Calculations with PBE, carried out in GPAW, provide the density, lattice parameter a and band gap of the 13 crystals with the cubic perovskite structure listed below.

| crystal | density (g/cm³) | a (Å) | band gap (eV) |
|---|---|---|---|
| CsCaBr3 | 3.565 | 5.77 | 4.388 |
| RbSnF3 | 4.094 | 4.73 | 1.706 |
| CsSnF3 | 4.652 | 4.79 | 1.685 |
| RbVF3 | 4.248 | 4.23 | 1.674 |
| NaPbI3 | 3.958 | 6.35 | 1.373 |
| TlNiF3 | 7.488 | 4.14 | 1.274 |
| BaReO3 | 9.307 | 4.05 | 0.000 |
| BaIrO3 | 9.324 | 4.07 | 0.000 |
| SrVO3 | 5.336 | 3.87 | 0.000 |
| CsTlBr3 | 4.740 | 5.87 | 0.000 |
| NbPbO3 | 8.537 | 4.08 | 0.000 |
| LaMnO3 | 6.704 | 3.91 | 0.000 |
| RbFeF3 | 4.409 | 4.21 | 0.000 |

The data indicate that density and band gap tend to move in opposite directions. A higher density is mostly accompanied by a smaller band gap. One exception is TlNiF3, compared with RbFeF3. Although the density of TlNiF3 is higher (7.488 g/cm³ against 4.409 g/cm³), its band gap (1.274 eV) is larger than that of RbFeF3 (0.000 eV). Another case of this kind is found in CsSnF3 and NaPbI3. The density of CsSnF3, 4.652 g/cm³, is higher than that of NaPbI3, 3.958 g/cm³. Nevertheless, the band gap of CsSnF3 (1.685 eV) is larger than that of NaPbI3 (1.373 eV). Separating the 5 crystals that contain oxygen from the rest gives mean densities of 7.842 g/cm³ and 4.644 g/cm³, respectively.